Calculated minimum direct gap and mean nearest-neighbour distance for single layers that contain sulfur

Below are minimum direct gap and mean nearest-neighbour distance for 12 single layers that contain sulfur. The values come from SCAN calculations run in GPAW 26.7.0.

| crystal | minimum direct gap (eV) | mean nearest-neighbour distance (Å) |
|---|---|---|
| Sb2S3 | 1.2 | 2.710 |
| GaInSeS | 1.8 | 2.499 |
| PtS2 | 2.3 | 2.376 |
| GeSeS | 1.0 | 2.468 |
| InBiS3 | 2.0 | 2.664 |
| Ga2SeS | 2.7 | 2.402 |
| SnSeS | 1.7 | 2.627 |
| ZnAl2S4 | 2.2 | 2.254 |
| AlS | 3.1 | 2.313 |
| GaS | 2.9 | 2.343 |
| In2SeS | 2.1 | 2.583 |
| MoSeS | 1.7 | 2.446 |

2.710 Å for Sb2S3 is the largest mean nearest-neighbour distance listed. The smallest is 2.254 Å, for ZnAl2S4. As a rule, where the mean nearest-neighbour distance is larger, the minimum direct gap is smaller. Against the trend, InBiS3 has a larger mean nearest-neighbour distance than GeSeS, 2.664 Å against 2.468 Å, and a minimum direct gap that is larger, 2.0 eV against 1.0 eV. The same break shows for In2SeS against MoSeS. With the larger mean nearest-neighbour distance, 2.583 Å against 2.446 Å, In2SeS still has a minimum direct gap that is larger, 2.1 eV against 1.7 eV.